Distance to the site's neighbours and maximum gap near the Fermi level of point defects in crystals that contain titanium

Below are 9 point defects in crystals that contain titanium. For each, the table gives distance to the site's neighbours and maximum gap near the Fermi level, calculated with PBEsol in the unnamed code.

| crystal | crystal structure | defect | mean distance to neighbours (Å) | max. gap near the Fermi level (eV) |
|---|---|---|---|---|
| Hf3TiSe8 | – | Br-doped, sheet, cell of 36 atoms | 2.765 | 0.21 |
| MgTiO3 | – | As-doped, sheet, cell of 30 atoms | 2.725 | 0.84 |
| SrHfTiPbO6 | I-4 | Ni-doped, cell of 40 atoms | 1.899 | 1.14 |
| TiSiC2 | R3m | Sc-doped, −1% biaxial strain in the (0001) plane, cell of 64 atoms | 2.136 | 1.16 |
| HfTi2VO8 | P2 | La-doped, cell of 48 atoms | 2.359 | 1.69 |
| Zr2HfTiO8 | P2 | N-doped, cell of 48 atoms | 2.074 | 1.96 |
| TiO2 | rutile | 6.25% La | 2.304 | 1.96 |
| BaTiO3 | Amm2 | 8.33% Zr | 2.083 | 2.19 |
| HfTiO4 | F-43m | Ga-doped, cell of 24 atoms | 1.831 | 4.20 |

Distance to the site's neighbours and maximum gap near the Fermi level tend to move in opposite directions. Where the distance to the site's neighbours is larger, the maximum gap near the Fermi level is mostly smaller. Take TiO2 with 6.25% La and Ni-doped SrHfTiPbO6. TiO2 with 6.25% La has the larger distance to the site's neighbours, 2.304 Å against 1.899 Å. But its maximum gap near the Fermi level is larger, 1.96 eV against 1.14 eV.